Calculated values of volume per atom, maximum zone-centre phonon frequency without LO shift and density across crystals of space group P3m1

Each row of the table corresponds to one of 12 crystals of space group P3m1 and gives its volume per atom, maximum zone-centre phonon frequency without LO shift and density. The values were calculated with SevenNet-0 using SevenNet 0.13.0.

```
crystal     volume per atom (Å³)  max. phonon at Γ, no LO shift (cm⁻¹)  density (g/cm³)
Al6AsP5                    21.25                                412.92             2.55
ScAl4GaN6                  11.43                                795.09             3.71
AlGaSbP                    24.60                                353.55             4.21
In6AsP5                    26.82                                316.02             4.74
ZrTiGeO6                   10.09                                600.70             5.63
HgPb2Te2Se                 41.37                                132.71             6.35
EuSnAsN                    23.38                                356.79             6.39
In3TlN4                    16.61                                528.19             7.56
Hg2AsBr                    28.69                                127.56             8.04
GaBiN2                     15.80                                551.40             8.06
In2CuAg                    20.61                                165.58             8.08
HfNb2V3N6                   9.86                                687.77             8.44
```

Of all entries, HgPb2Te2Se has the largest volume per atom, at 41.37 Å³, while HfNb2V3N6 has the smallest volume per atom, at 9.86 Å³. The volumes per atom and maximum zone-centre phonon frequencies without LO shift in the table broadly move in opposite directions, so that a crystal with a larger volume per atom usually has a lower maximum zone-centre phonon frequency without LO shift. One departure from this trend is AlGaSbP: its volume per atom of 24.60 Å³ is larger than that of In2CuAg (20.61 Å³), yet its maximum zone-centre phonon frequency without LO shift, 353.55 cm⁻¹, is higher than the 165.58 cm⁻¹ of In2CuAg. The mean volume per atom is 15.42 Å³ among the 5 crystals that contain nitrogen and 24.78 Å³ among the rest. Whether every crystal in this set can be made is not something these calculations reveal, and some of the structures exist only on paper.